### Substitution energy, change in volume per atom and distance to the site's neighbours across phosphorus-doped crystals

The table lists substitution energy, change in volume per atom and distance to the site's neighbours for 11 phosphorus-doped crystals. We compute every value with r2SCAN, running the unnamed code.

```
crystal     crystal structure                     defect  substitution energy (eV)  change in volume (%)  mean distance to neighbours (Å)
NbB                      Cmcm  P-doped, cell of 28 atoms                     0.734                 1.852                           2.0637
SrBi2O6                 P-31m  P-doped, cell of 27 atoms                     1.942                 6.419                           2.1507
Sr3V2O8                  R-3m  P-doped, cell of 52 atoms                     6.460                 3.841                           2.2180
TiSiC2                     Cm  P-doped, cell of 40 atoms                     1.552                 2.765                           2.2568
Al3GaIn2N6               P3m1  P-doped, cell of 36 atoms                     2.701                 3.824                           2.2717
ScAlGa4N6                  Cm  P-doped, cell of 36 atoms                     3.778                 3.521                           2.2936
Sr2TiO4                I4/mmm  P-doped, cell of 35 atoms                     8.581                 6.107                           2.3910
NbSnS2               P6_3/mmc  P-doped, cell of 32 atoms                     1.491                 0.408                           2.4848
Nb3Se4                 P6_3/m  P-doped, cell of 42 atoms                     0.115                -0.996                           2.6156
ThSiS                  I4/mmm  P-doped, cell of 30 atoms                     1.683                 0.321                           2.8909
SrS                 rock salt  P-doped, cell of 54 atoms                     3.818                 0.381                           3.0656
```

- P-doped SrBi2O6 has the largest change in volume per atom in the table, 6.419 %, and P-doped Nb3Se4 has the smallest, -0.996 %.
- When the distance to the site's neighbours goes up, the change in volume per atom mostly goes down.
- Not every pair follows it. P-doped Sr2TiO4 has a distance to the site's neighbours of 2.3910 Å and P-doped NbB one of 2.0637 Å, but the change in volume per atom of P-doped Sr2TiO4 is 6.107 %, which is larger than the 1.852 % of P-doped NbB.
- Group the 3 crystals that contain oxygen together, and their mean change in volume per atom comes to 5.456 %. The rest come to 1.510 %.